Here we consider 12 films with (010) faces that contain gallium and report their band gap and surface energy, which were calculated at the PBEsol level with GPAW 26.7.0.

```
crystal,crystal structure,film,band gap (eV),surface energy (J/m²)
Al2GaAs3(010),Imm2,6.0 Å,0.2,0.875
Al3Ga2(010),Immm,10.3 Å,0.0,0.836
Al4GaAs5(010),Cm,6.0 Å,0.2,0.833
Ga5InAs6(010),Cm,12.2 Å,0.8,0.672
Ga2In2SbAs3(010),Cm,10.6 Å,0.6,0.514
Ga4As3P(010),Cm,8.0 Å,1.0,0.707
Ga5SbAs4(010),Imm2,10.2 Å,0.3,0.664
GaIn2AsP2(010),Imm2,8.2 Å,1.0,0.718
CsGaSe3(010),P2_1/c,6.4 Å,2.0,0.110
Ca2GaSn(010),Amm2,9.1 Å,0.0,0.880
ZnAl2Ga2Pt(010),R3m,6.3 Å,0.0,1.155
GaInS3(010),Cc,10.0 Å,0.6,0.645
```

Of all entries, ZnAl2Ga2Pt(010) shows the highest surface energy and CsGaSe3(010) the lowest. On the whole, the band gap is smaller where the surface energy is higher, although the trend is not strict. Among the departures from this tendency is Ga4As3P(010). Its surface energy of 0.707 J/m² exceeds the 0.514 J/m² of Ga2In2SbAs3(010), whereas its band gap (1.0 eV) is larger than the 0.6 eV found for Ga2In2SbAs3(010). The mean surface energy is 0.925 J/m² among the 4 crystals that contain aluminium and 0.614 J/m² among the remaining ones.